## Calculated density, mean nearest-neighbour distance and band gap for crystals that contain oxygen

With r2SCAN in VASP, we calculate the density, mean nearest-neighbour distance and band gap of 18 crystals that contain oxygen and list them below.

```
crystal              density (g/cm³)  mean nearest-neighbour distance (Å)  band gap (eV)
YMgNO (P4/mmm)                  4.69                                 2.26            1.6
Ba3ZrNb2O9 (P4/mmm)             6.52                                 2.23            0.0
KLaZrSnO6 (I-4)                 5.91                                 2.18            4.5
K8SiSn3O12 (Pm)                 3.70                                 2.15            3.0
Sr2ZrTiO6 (I4/m)                5.26                                 2.11            3.1
ZrNbO4 (P-4m2)                  6.29                                 2.05            0.0
Hf2N2O (I4/mmm)                 7.76                                 2.02            2.4
Li5TaO5 (C2/m)                  4.63                                 1.95            4.3
Li2SnO3 (Cmc2_1)                4.22                                 1.94            2.7
ScAl2BiO6 (P-3m1)               5.82                                 1.94            2.4
YCuO2 (R-3m)                    4.99                                 1.93            3.0
BaSrAs2O6 (Cm)                  5.21                                 1.93            1.6
CsPbHCO3 (P-6m2)                5.30                                 1.87            1.5
ZrSiSn2O6 (Amm2)                5.63                                 1.87            2.4
BaLaCuBO5 (P4bm)                6.13                                 1.86            0.0
CaSO4 (I4_1/a)                  3.31                                 1.64            6.9
SiO2 (Fd-3m)                    1.97                                 1.60            6.0
Na2MgC2O6 (R-3)                 2.79                                 1.55            5.2
```

If we take the 3 crystals that contain barium, their band gap averages 0.5 eV. The rest average 3.3 eV. On the whole, the crystals with the larger band gap have the lower density. Compare KLaZrSnO6 and YMgNO. The band gap of KLaZrSnO6 is larger, 4.5 eV against 1.6 eV, but its density is higher: 5.91 g/cm³ against 4.69 g/cm³.